We calculate the maximum atomic spin moment, Poisson's ratio and Young's modulus of 9 crystals of two elements with r2SCAN in VASP 6.6.1, and the table below gives the results.

| crystal | max. spin moment of an atom (μB) | Poisson's ratio | Young's modulus (GPa) |
|---|---|---|---|
| Gd2O3 (P-4m2) | 6.747 | 0.32 | 123.1 |
| MnF2 (P4_2/mnm) | 4.603 | 0.37 | 80.3 |
| FeF2 (P4_2/mnm) | 3.683 | 0.36 | 94.8 |
| FeO (I4/mmm) | 3.649 | 0.34 | 184.7 |
| MnCo (CsCl type) | 3.084 | 0.26 | 286.3 |
| FeCo3 (Cu3Au type) | 2.870 | 0.35 | 185.2 |
| TaCo (CsCl type) | 1.669 | 0.30 | 258.2 |
| NiO (R-3m) | 1.556 | 0.30 | 263.8 |
| TiCo (CsCl type) | 1.379 | 0.27 | 222.6 |

The Young's modulus tends to fall as the maximum atomic spin moment rises: where the maximum atomic spin moment is larger, the Young's modulus is mostly lower. The tendency does not hold for MnCo and TiCo. Although MnCo has the larger maximum atomic spin moment of the two, 3.084 μB against 1.379 μB, its Young's modulus of 286.3 GPa is higher than the 222.6 GPa of TiCo. The 4 crystals that contain cobalt have a mean maximum atomic spin moment of 2.251 μB, the others one of 4.048 μB.